Change in volume per atom and distance to the site's neighbours in a set of point defects in crystals that contain zinc

Here I report calculated change in volume per atom and distance to the site's neighbours for 7 point defects in crystals that contain zinc. All values come from CHGNet 0.3.0 calculations carried out in the chgnet package.

| crystal | crystal structure | defect | change in volume (%) | mean distance to neighbours (Å) |
|---|---|---|---|---|
| ZnHgSeS | Pmm2 | 25% Cl, +3% biaxial strain in the (001) plane | 1.86 | 2.821 |
| ZnAg2SnS4 | Pmn2_1 | Sb-doped, cell of 32 atoms | 1.75 | 2.712 |
| Zn2HgSeS2 | P3m1 | Ga-doped, cell of 36 atoms | -0.65 | 2.467 |
| ZnS | P6_3mc | Rh-doped, cell of 32 atoms | -0.45 | 2.315 |
| ZnAl2S4 | I-4 | 25% Ge | 0.47 | 2.314 |
| MgZnO2 | P3m1 | Cu-doped, cell of 36 atoms | 0.07 | 2.024 |
| ZnN2O6 | Pa-3 | Ga-doped, cell of 36 atoms | -0.87 | 2.008 |

At the upper end of the change in volume per atom values lies ZnHgSeS with 25% Cl with 1.86 %. At the lower end lies Ga-doped ZnN2O6 with -0.87 %. Crystals with a larger change in volume per atom tend to have a larger distance to the site's neighbours as well. An exception is found for ZnAl2S4 with 25% Ge and Ga-doped Zn2HgSeS2: the change in volume per atom of ZnAl2S4 with 25% Ge is larger (0.47 % against -0.65 %), yet its distance to the site's neighbours is smaller (2.314 Å against 2.467 Å).